Ionisation energy, band gap, electron affinity and surface energy of films that contain scandium from calculation

Below are 10 films that contain scandium. Their ionisation energy, band gap, electron affinity and surface energy come from PBEsol calculations carried out in VASP 6.6.1.

```
crystal          crystal structure    film  ionisation energy (eV)  band gap (eV)  electron affinity (eV)  surface energy (J/m²)
ScN(001)                 rock salt   4.5 Å                    3.36           0.37                    3.00                   1.33
Y2ScInN4(11-20)               R-3m   6.7 Å                    3.61           1.01                    2.60                   2.06
ScAlN2(110)                 P4/mmm  10.7 Å                    3.67           1.21                    2.46                   1.14
YSc4N5(110)                   I4/m  10.2 Å                    3.89           0.46                    3.43                   1.96
ScGaN2(11-20)                 R-3m   7.8 Å                    3.98           0.76                    3.22                   2.39
ScAlInN3(11-20)               P3m1   9.4 Å                    4.24           0.38                    3.87                   2.15
Sc2GeTe4(100)                I-4m2  14.6 Å                    4.79           0.45                    4.34                   0.34
Sc2AlN3(10-10)               P-3m1   5.3 Å                    4.85           1.71                    3.14                   2.75
ScInPN(11-20)                  R3m   7.5 Å                    4.97           1.28                    3.69                   0.65
ScGaO3(11-20)                  R3c  10.3 Å                    6.95           3.16                    3.79                   1.36
```

Crystals with a larger electron affinity mostly have a higher ionisation energy as well. The tendency does not hold for ScN(001) and ScAlN2(110). Although ScN(001) has the larger electron affinity, 3.00 eV compared with 2.46 eV, its ionisation energy of 3.36 eV is lower than the 3.67 eV of ScAlN2(110). A second case of this kind involves YSc4N5(110) and Sc2AlN3(10-10). Here YSc4N5(110) has the larger electron affinity (3.43 eV versus 3.14 eV), and still the ionisation energy of YSc4N5(110), 3.89 eV, is lower than that of Sc2AlN3(10-10), 4.85 eV. The ionisation energy ranges from 3.36 eV for ScN(001) to 6.95 eV for ScGaO3(11-20).